### Data for crystals that contain platinum: calculated density, mean nearest-neighbour distance and formation energy

Listed here are 11 crystals that contain platinum with their density, mean nearest-neighbour distance and formation energy. These are calculated values, obtained with SevenNet-l3i5 in SevenNet 0.13.0, not measurements. The mean atomic mass needs no calculation of this kind, since it is fixed by the formula of each crystal.

| crystal | density (g/cm³) | mean atomic mass (u) | mean nearest-neighbour distance (Å) | formation energy (eV/atom) |
|---|---|---|---|---|
| PtW (R-3m) | 19.9 | 189 | 2.81 | -0.08 |
| AgPt3 (Cu3Au type) | 17.9 | 173 | 2.83 | 0.03 |
| PtBi (NiAs type) | 14.2 | 202 | 2.86 | -0.29 |
| FePd2Pt (Fmmm) | 13.2 | 116 | 2.69 | -0.10 |
| Ga2FePt (P4/mmm) | 12.1 | 98 | 2.55 | -0.31 |
| AlAgPtRu2 (I4mm) | 11.7 | 106 | 2.66 | -0.08 |
| FePt3Si4 (R3) | 11.3 | 94 | 2.35 | -0.50 |
| MnPtSi (half-Heusler) | 9.1 | 93 | 2.55 | -0.33 |
| NiPtAs4 (P2_1/c) | 8.8 | 92 | 2.42 | -0.40 |
| PtMoSe4 (Cmmm) | 7.4 | 101 | 2.53 | -0.20 |
| Ba4PtO6 (R-3c) | 7.0 | 76 | 2.35 | -2.11 |

Of the crystals listed, AgPt3 has the highest formation energy, at 0.03 eV/atom, and Ba4PtO6 has the lowest formation energy, at -2.11 eV/atom. The formation energy and the mean atomic mass tend to go together here. Where the formation energy is higher, the mean atomic mass is mostly higher as well. Compare AlAgPtRu2 with PtBi: the formation energy of AlAgPtRu2 is higher (-0.08 eV/atom against -0.29 eV/atom), while its mean atomic mass is lower (106 u against 202 u). This runs against the tendency.